### Table of Debye temperature, Poisson's ratio and elastic constant C11 for crystals that contain chlorine

Below you find the Debye temperature, Poisson's ratio and elastic constant C11 for 11 crystals that contain chlorine. The numbers are calculated values. We used PET-OMAD-S in UPET 0.3.1. Unlike the other columns, the mean atomic mass depends only on the formula.

\begin{tabular}{lrrrrr}
\hline
crystal & structure & elastic Debye temperature (K) & Poisson's ratio & mean atomic mass (u) & C11 (GPa) \\
\hline
K2NiCl4 & P4/mmm & 194 & 0.27 & 40 & 29.11 \\
Cd2AsCl & R3m & 143 & 0.37 & 84 & 67.50 \\
Ca6BiPCl6 & P4/mmm & 311 & 0.24 & 50 & 89.67 \\
Mg4PCl5 & P-62m & 269 & 0.36 & 31 & 46.40 \\
SrHCl & P4/nmm & 322 & 0.26 & 41 & 77.18 \\
KHgCl3 & cubic perovskite & 169 & 0.37 & 69 & 52.98 \\
K2InAgCl6 & Fm-3m & 195 & 0.36 & 51 & 52.93 \\
CuRh2N2Cl2 & R3m & 327 & 0.37 & 53 & 184.57 \\
Sn2NCl & R-3m & 223 & 0.35 & 72 & 77.69 \\
Rb2PtCl4 & P4/mmm & 146 & 0.25 & 73 & 23.28 \\
LuBi2ClO4 & P4/mmm & 298 & 0.23 & 87 & 174.70 \\
\hline
\end{tabular}

In most cases a higher Debye temperature goes with a higher elastic constant C11. The tendency does not always hold. For K2NiCl4 the Debye temperature is 194 K, for Cd2AsCl it is 143 K. The elastic constant C11 of K2NiCl4 is 29.11 GPa, which is lower than the 67.50 GPa of Cd2AsCl.